The numbers below are calculated, not measured. They give elastic constant C13, Young's modulus, elastic constant C11 and formation energy for 8 crystals that contain lithium, from PET-OMat-S runs in UPET.

```
crystal               C13 (GPa)  Young's modulus (GPa)  C11 (GPa)  formation energy (eV/atom)
RbLiSe (P4/nmm)            13.7                   33.1         41                       −1.19
Li4InAgSn2 (R-3m)          14.2                   35.8         72                       −0.32
Li4In2CoPd (R3m)           31.3                   59.9        100                       −0.27
LiAg2 (P-3m1)              32.1                   50.7         98                       −0.13
Li2CrCoP2 (P-4m2)          40.5                   95.9        117                       −0.62
LiCuS (P4_2/mmc)           52.6                   85.0        110                       −0.72
LiFe3Co3Si2Ge2 (R3m)       77.5                  195.3        284                       −0.27
LiFe3Co3Si3Ge (R3m)        83.0                  204.0        298                       −0.33
```

Sorting by formation energy doesn't put the elastic constants C13 in any clear order. Of all these crystals, LiAg2 has the highest formation energy and RbLiSe the lowest. The values are −0.13 eV/atom and −1.19 eV/atom.